## Point defects in crystals that contain tellurium: change in volume per atom and distance to the site's neighbours

Each row of the table belongs to one of 8 point defects in crystals that contain tellurium and shows its change in volume per atom and distance to the site's neighbours, as UPET calculates them with PET-OMat-S.

| crystal | crystal structure | defect | change in volume (%) | mean distance to neighbours (Å) |
|---|---|---|---|---|
| ZnCdTe2 | P-4m2 | 25% Bi | 4.267 | 3.06 |
| ZnCd3Hg2Te6 | P3m1 | 12.5% In | 0.404 | 2.87 |
| K2MnTe2 | Ibam | 12.5% Sb | -0.104 | 2.68 |
| ZnTe | P6_422 | 8.33% As | -1.935 | 2.46 |
| SnTe | rock salt | Bi-doped, cell of 32 atoms | 0.214 | 3.20 |
| Zn3CdTe4 | Pm | 8.33% Al | 0.687 | 2.68 |
| Cd4TeSe3 | Cm | 25% Sb | 1.734 | 2.85 |
| AlCd2AgTe4 | Amm2 | 12.5% Fe | -1.576 | 2.67 |

As a rule, the change in volume per atom is larger where the distance to the site's neighbours is larger. Bi-doped SnTe runs against this tendency: its distance to the site's neighbours is larger than that of Cd4TeSe3 with 25% Sb (3.20 Å against 2.85 Å), yet its change in volume per atom is smaller (0.214 % against 1.734 %). The smallest change in volume per atom belongs to ZnTe with 8.33% As (-1.935 %), the largest change in volume per atom to ZnCdTe2 with 25% Bi (4.267 %). The 5 crystals that contain cadmium have a mean change in volume per atom of 1.103 %, the others a mean of -0.608 %.